Exercise: comparing band gaps across crystals that contain caesium

The values in the table are not measured but calculated: band gaps for 11 crystals that contain caesium, obtained with PBE0 in PySCF 2.15.1. These calculations start from structures that had already been relaxed with r2SCAN. The mean atomic mass is not a result of the calculations. It follows directly from the chemical formula.

```json
[
  {"crystal": "CsCaBr3", "structure": "cubic perovskite", "mean atomic mass (u)": 82.5, "band gap (eV)": 6.4},
  {"crystal": "CsCdCl3", "structure": "cubic perovskite", "mean atomic mass (u)": 70.3, "band gap (eV)": 3.5},
  {"crystal": "CsAu3S2", "structure": "P-3m1", "mean atomic mass (u)": 131.3, "band gap (eV)": 3.3},
  {"crystal": "CsScI4", "structure": "Cmmm", "mean atomic mass (u)": 114.2, "band gap (eV)": 3.3},
  {"crystal": "CsAu3Te2", "structure": "P-3m1", "mean atomic mass (u)": 163.2, "band gap (eV)": 3.2},
  {"crystal": "CsAu3Se2", "structure": "P-3m1", "mean atomic mass (u)": 147.0, "band gap (eV)": 3.1},
  {"crystal": "CsAuSe", "structure": "Cmcm", "mean atomic mass (u)": 136.3, "band gap (eV)": 3.0},
  {"crystal": "CsSbI4", "structure": "Cmmm", "mean atomic mass (u)": 127.0, "band gap (eV)": 2.7},
  {"crystal": "CsSnBrCl2", "structure": "P4/mmm", "mean atomic mass (u)": 80.5, "band gap (eV)": 1.8},
  {"crystal": "CsSnI2Br", "structure": "P4/mmm", "mean atomic mass (u)": 117.1, "band gap (eV)": 1.3},
  {"crystal": "CsInSe", "structure": "Cmcm", "mean atomic mass (u)": 108.9, "band gap (eV)": 1.1}
]
```

The band gap ranges from 1.1 eV for CsInSe up to 6.4 eV for CsCaBr3. The mean atomic mass does not follow the band gap in any clear way for these crystals. Consider CsAu3S2 3.3 eV, CsAu3Se2 3.1 eV, CsAu3Te2 3.2 eV. A single element moves down its group, yet the band gap shows no steady trend.